Formation energy, density and mean nearest-neighbour distance across crystals that contain sulfur

We calculate the formation energy, density and mean nearest-neighbour distance of 7 crystals that contain sulfur with PBE+D3(BJ), using VASP, and collect the results below. Unlike the other columns, the mean atomic mass follows from the formula rather than from the calculations.

```
crystal,structure,formation energy (eV/atom),density (g/cm³),mean atomic mass (u),mean nearest-neighbour distance (Å)
Bi4Se3S3,C2/m,-0.4294,7.225,117,2.813
ZrTaW2Se5S3,Pm,-0.8455,7.716,94,2.495
Nb3ReS8,R3m,-1.1076,5.578,60,2.415
MoTeS,Cm,-0.6096,6.743,85,2.502
Sb2S2O,P4/nmm,-0.6911,5.461,65,2.425
Pt2Sn2SeS7,P3m1,-0.4536,6.326,78,2.498
PtTeS,P6_3mc,-0.0294,9.570,118,2.568
```

A larger mean nearest-neighbour distance usually goes with a higher formation energy in this set. Bi4Se3S3 and PtTeS go the other way. Bi4Se3S3 has the larger mean nearest-neighbour distance, 2.813 Å against 2.568 Å, and still its formation energy is lower, −0.4294 eV/atom against −0.0294 eV/atom. PtTeS has the highest formation energy in the table, at −0.0294 eV/atom, and Nb3ReS8 the lowest, at −1.1076 eV/atom.